Each row of the table below is one of 13 films with (100) faces. The columns give the work function and surface energy, which we calculated with r2SCAN in GPAW.

| crystal | crystal structure | film | work function (eV) | surface energy (J/m²) |
|---|---|---|---|---|
| Al4CuRu(100) | I422 | 11.9 Å | 4.3 | 1.73 |
| VO2(100) | P4_2/mnm | 11.3 Å | 6.0 | 0.68 |
| TiNiSiGe(100) | Pmn2_1 | 3.8 Å | 4.6 | 1.30 |
| ZrTiPt2Si2(100) | Pmn2_1 | 5.8 Å | 4.5 | 2.32 |
| TaWN2(100) | Imm2 | 7.2 Å | 4.7 | 2.50 |
| GaIn2Te3(100) | C2/m | 19.2 Å | 4.5 | 0.24 |
| AlAg8(100) | I4/mmm | 17.1 Å | 4.1 | 1.05 |
| YRu2Si2(100) | I4/mmm | 6.2 Å | 4.4 | 2.36 |
| ZrTiSi2Ge2(100) | C2 | 8.7 Å | 4.0 | 1.48 |
| HfSi(100) | Pnma | 3.4 Å | 3.0 | 2.55 |
| K2PbPCl(100) | Cmmm | 6.5 Å | 2.5 | 0.06 |
| TiSi(100) | Cmmm | 3.6 Å | 3.8 | 1.64 |
| NiRuSi2(100) | P2_1 | 13.7 Å | 4.4 | 2.56 |

In this set of crystals, the surface energy told us little about the work function. We saw no clear pattern between them.